**Calculated values of shear modulus, elastic constant C13, minimum optical phonon frequency and elastic constant C11 across crystals that contain gallium**

For 9 crystals that contain gallium, we calculated the shear modulus, elastic constant C13, minimum optical phonon frequency and elastic constant C11 with SevenNet-l3i5, using SevenNet, and the results are collected in the table below.

```
crystal      structure  shear modulus (GPa)  C13 (GPa)  min. optical phonon at Γ (cm⁻¹)  C11 (GPa)
GaInBi2       P4_2/nmc                 3.14         25                               21      34.64
GaInBiAs          P3m1                11.96         30                               41      47.59
YGaCu2S4           I-4                13.00         58                               51      72.79
AlGa6Sb7            R3                17.11         13                               52      52.62
GaCu2IN2         I-4m2                26.30         83                               74     158.26
YGaPt2        P6_3/mmc                29.00         89                               35     164.19
YGa2InO6            R3                60.59        106                              137     273.62
Mn3GaCo3Pb        P4mm                66.60         82                               92     142.52
Sc3Al4GaO12         R3                97.38        106                              156     361.67
```

The highest minimum optical phonon frequency in the table belongs to Sc3Al4GaO12 (156 cm⁻¹), and the lowest belongs to GaInBi2 (21 cm⁻¹). In general, the shear modulus is higher where the minimum optical phonon frequency is higher, although the trend is not strict. An exception is YGaCu2S4: its minimum optical phonon frequency is higher than that of YGaPt2 (51 cm⁻¹ against 35 cm⁻¹), yet its shear modulus is lower (13.00 GPa against 29.00 GPa).